In this example, 11 point defects in crystals that contain palladium are compared. Their outward shift of the neighbours, defect formation energy and maximum shift of a host atom were calculated with PET-OMat-S, using UPET.

| crystal | crystal structure | defect | mean outward shift of neighbours (Å) | defect formation energy (eV) | max. shift of a host atom (Å) |
|---|---|---|---|---|---|
| MnPd2 | Pnma | Pd vacancy (site 2 of 2), cell of 23 atoms | −0.030 | 1.220 | 0.104 |
| ZrPd3 | Cu3Au type | Pd-on-Zr antisite, cell of 32 atoms | 0.005 | −1.148 | 0.005 |
| PdSb | NiAs type | Pd vacancy, cell of 31 atoms | −0.042 | 0.170 | 0.140 |
| LiMnPd2 | Heusler | Pd vacancy, cell of 31 atoms | −0.062 | 1.655 | 0.069 |
| Pd2Pt2SiGe | Pmmm | Pt vacancy, cell of 23 atoms | −0.031 | 1.355 | 0.096 |
| CuPd | CsCl type | Cu vacancy, cell of 31 atoms | −0.051 | 1.261 | 0.051 |
| Al3Pd5 | Pbam | Pd vacancy (next to 5 Al and 7 Pd), cell of 31 atoms | −0.047 | 0.217 | 0.189 |
| PdSi | Pnma | Pd vacancy, cell of 31 atoms | −0.086 | 0.979 | 0.209 |
| TlPd3 | I4/mmm | Tl-on-Pd antisite (site 3 of 3), cell of 32 atoms | 0.041 | 1.205 | 0.151 |
| LiPd2Ge | Heusler | Ge-on-Pd antisite, cell of 32 atoms | 0.034 | 1.249 | 0.065 |
| ZnPdRuPb | P4mm | Pd-on-Zn antisite, cell of 32 atoms | 0.022 | 0.634 | 0.177 |

Of all crystals in the table, the Tl-on-Pd antisite in TlPd3 has the largest outward shift of the neighbours, 0.041 Å, while the Pd vacancy in PdSi has the smallest outward shift of the neighbours, −0.086 Å. If the outward shift of the neighbours and the defect formation energy of the crystals are compared, no clear pattern is found. The defect energies are given for neutral defects, with atoms exchanged with the pure elements.